# Crystals that contain aluminium: shear modulus and elastic constant C13

For 13 crystals that contain aluminium, the shear modulus and elastic constant C13 given here were computed with PET-OMAD-S, using UPET.

| crystal | structure | shear modulus (GPa) | C13 (GPa) |
|---|---|---|---|
| AlGaBi2 | P4/mmm | 10.47 | 43.8 |
| TiAl2W5 | P-4m2 | 108.62 | 121.9 |
| Al4AsP3 | R3m | 40.74 | 43.2 |
| Al4Cu11Ag | P-4m2 | 47.80 | 117.5 |
| Al3InP4 | I-42m | 37.88 | 61.6 |
| AlCuS2 | I-42d | 32.94 | 74.7 |
| YSc2AlN4 | P4/mmm | 142.86 | 92.8 |
| YAl4N5 | I4/m | 144.60 | 136.7 |
| HfAl3 | I4/mmm | 80.83 | 49.4 |
| Al7Si | P4/mmm | 31.55 | 59.5 |
| AlB5N6 | P3m1 | 235.16 | 65.2 |
| AlB12C2 | R-3m | 176.04 | 6.4 |
| Al2NiRh | P4/mmm | 72.31 | 155.9 |

Across these crystals, knowing the shear modulus says little about the elastic constant C13. No crystal here exceeds Al2NiRh in elastic constant C13, and none falls below AlB12C2, whose value of 6.4 GPa compares with 155.9 GPa for Al2NiRh.